Calculated maximum shift of a host atom, outward shift of the neighbours, defect formation energy and gap between filled and empty levels of selenium vacancies

The following table reports calculated maximum shift of a host atom, outward shift of the neighbours, defect formation energy and gap between filled and empty levels for 8 selenium vacancies, obtained with PBE+D3(BJ) in VASP.

```
crystal      crystal structure                                                defect  max. shift of a host atom (Å)  mean outward shift of neighbours (Å)  defect formation energy (eV)  gap between filled and empty levels (eV)
Mo2SeS3                  P-3m1                          Se vacancy, cell of 35 atoms                           0.04                                -0.034                         2.647                                       0.2
WMoSe4                   P-6m2           Se vacancy (next to 3 Mo), cell of 23 atoms                           0.06                                -0.046                         3.155                                       0.2
W4Se7S                    P3m1            Se vacancy (site 6 of 7), cell of 35 atoms                           0.06                                -0.055                         3.183                                       0.2
W2SeS3                    P3m1                          Se vacancy, cell of 23 atoms                           0.08                                -0.064                         2.770                                       0.4
W2MoSe2S4                 P3m1            Se vacancy (site 1 of 2), cell of 35 atoms                           0.09                                -0.082                         2.776                                       0.2
BiSb3Te4Se2                 Cm  Se vacancy (next to 1 Bi and 5 Sb), cell of 29 atoms                           0.34                                -0.109                         2.002                                       0.0
W4TeSe7                   P3m1            Se vacancy (site 2 of 7), cell of 35 atoms                           0.14                                -0.120                         3.109                                       0.5
Sb8Se5S7                    Pm            Se vacancy (site 3 of 5), cell of 39 atoms                           0.57                                -0.208                         1.602                                       0.8
```

- Among the crystals considered, the Se vacancy in Mo2SeS3 has the largest outward shift of the neighbours (-0.034 Å), whereas the Se vacancy in Sb8Se5S7 has the smallest outward shift of the neighbours (-0.208 Å).
- In general, the outward shift of the neighbours decreases as the maximum shift of a host atom increases, so that a larger maximum shift of a host atom mostly goes with a smaller outward shift of the neighbours.
- For the Se vacancy in BiSb3Te4Se2 and the Se vacancy in W4TeSe7 the trend is reversed: the Se vacancy in BiSb3Te4Se2 has the larger maximum shift of a host atom of the two (0.34 Å against 0.14 Å), while its outward shift of the neighbours is larger (-0.109 Å against -0.120 Å).
- The mean outward shift of the neighbours is -0.054 Å among the 3 crystals that contain molybdenum and -0.111 Å among the remaining ones.

Defect energies are reported for neutral defects, taking the pure elements as the source and sink of exchanged atoms.